## Crystals of two elements and their minimum direct gap and elastic constant C12

Each row is one of 14 crystals of two elements. The columns give the minimum direct gap and elastic constant C12. These are calculated values (optB88-vdW, CP2K).

| crystal | structure | minimum direct gap (eV) | C12 (GPa) |
|---|---|---|---|
| Ag3P | ReO3 type | 1.54 | 9.55 |
| AuBr | P4_2/ncm | 1.27 | 20.96 |
| AuCl | P4_2/ncm | 1.62 | 21.62 |
| InS | R3m | 0.48 | 23.98 |
| SnSe2 | CdI2 type | 0.44 | 25.96 |
| AlSb | zinc blende | 1.37 | 34.13 |
| SiSe2 | CdI2 type | 1.11 | 35.10 |
| RuSe2 | Pa-3 | 0.54 | 52.64 |
| ZnS | zinc blende | 1.88 | 58.34 |
| PtP2 | Pa-3 | 1.49 | 59.21 |
| GaN | wurtzite | 1.57 | 112.76 |
| SiO2 | CdI2 type | 6.01 | 117.25 |
| GaN | zinc blende | 1.41 | 129.77 |
| TiC | zinc blende | 0.47 | 152.81 |

SiO2 has the largest minimum direct gap in the table, with 6.01 eV. SnSe2 has the smallest minimum direct gap, with 0.44 eV. The elastic constant C12 does not tell you much about the minimum direct gap here. We see no clear trend.